### Table of birefringence and effective electron mass for crystals that contain tin

Calculated values, PBEsol in VASP 6.6.1: birefringence and effective electron mass for 9 crystals that contain tin, one row per crystal.

| crystal | structure | birefringence, extraordinary less ordinary index | electron mass (mₑ) |
|---|---|---|---|
| Ca2TiSnO6 | R3 | -0.188 | 1.017 |
| TiNiSn | half-Heusler | 0.000 | 0.735 |
| BaSrTiSnO6 | I-4 | 0.007 | 0.560 |
| Sr2ZrSnO6 | I4/m | 0.032 | 0.509 |
| KBaNbSnO6 | F-43m | 0.000 | 0.372 |
| HfGe2SnO8 | I-4m2 | 0.117 | 0.295 |
| ZrSnPb2O6 | Fm-3m | 0.000 | 0.274 |
| SnSiO4 | I4_1/a | 0.015 | 0.267 |
| SrSn2PbO6 | P4/mmm | -0.044 | 0.234 |

The birefringence does not follow the effective electron mass in any obvious way here. I split the table: the 3 crystals that contain titanium average 0.771 mₑ in effective electron mass, the remaining ones 0.325 mₑ.